# Results for point defects in crystals that contain lithium: substitution energy, maximum gap near the Fermi level and change in volume per atom

For 10 point defects in crystals that contain lithium, the substitution energy, maximum gap near the Fermi level and change in volume per atom were calculated with PBEsol in VASP. The values are collected in the following table.

```
crystal,crystal structure,defect,substitution energy (eV),max. gap near the Fermi level (eV),change in volume (%)
LiF,rock salt,"Se-doped, cell of 32 atoms",7.9,4.875,13.71
Li2TaNbO6,R3,"Pb-doped, cell of 40 atoms",4.3,2.074,5.62
LiAlO2,R-3m,"F-doped, −0.75% biaxial strain in the (0001) plane, cell of 28 atoms",3.9,4.823,2.69
LiSiNO,Pca2_1,"Ag-doped, cell of 32 atoms",3.8,3.465,3.22
LiNO3,R-3c,"Mn-doped, cell of 40 atoms",3.0,1.101,0.95
LiH2N,I-4,"Zn-doped, cell of 32 atoms",2.5,2.648,11.19
LiAg3O2,Ibam,"Zn-doped, cell of 24 atoms",1.8,0.368,2.41
LiTaO3,R3c,"Nb-doped, cell of 40 atoms",0.6,3.618,-0.03
Li2TiSiO5,P4/nmm,"Zr-doped, cell of 36 atoms",-0.4,3.267,1.92
LiTi2InO6,R3,"Al-doped, cell of 40 atoms",-3.2,3.313,-2.79
```

A crystal with a larger change in volume per atom usually also has a higher substitution energy, with some exceptions. One counterexample is Zn-doped LiH2N, whose change in volume per atom of 11.19 % is larger than that of F-doped LiAlO2 (2.69 %). Its substitution energy of 2.5 eV is nevertheless lower than the 3.9 eV found for F-doped LiAlO2. The change in volume per atom ranges from −2.79 % for Al-doped LiTi2InO6 to 13.71 % for Se-doped LiF. The defect energies are for neutral defects, with atoms exchanged against the pure elements.